For 8 films with (10-10) faces we computed the surface energy and mean nearest-neighbour distance at the PET-OMAD-S level in UPET 0.3.1. The results are given in the following table.

```
crystal         crystal structure    film  surface energy (J/m²)  mean nearest-neighbour distance (Å)
NiAs(10-10)             NiAs type   6.3 Å                   0.92                                 2.35
TiS(10-10)              NiAs type   5.6 Å                   1.06                                 2.40
InN(10-10)               wurtzite   6.1 Å                   1.25                                 2.07
Pd2Si(10-10)                P-62m  11.2 Å                   1.69                                 2.42
TiMoN2(10-10)               P-3m1   9.8 Å                   1.82                                 2.08
Hf2S(10-10)              P6_3/mmc  11.6 Å                   1.97                                 2.55
Nb2C(10-10)             CdI2 type  10.9 Å                   2.93                                 2.15
Hf2TiC3(10-10)              P-3m1   5.5 Å                   3.75                                 2.08
```

In this table there is no clear relation between the mean nearest-neighbour distance and the surface energy. A good pair to compare is InN(10-10) and Hf2TiC3(10-10). Their mean nearest-neighbour distances are close, at 2.07 Å and 2.08 Å, while their surface energies are well apart, at 1.25 J/m² and 3.75 J/m².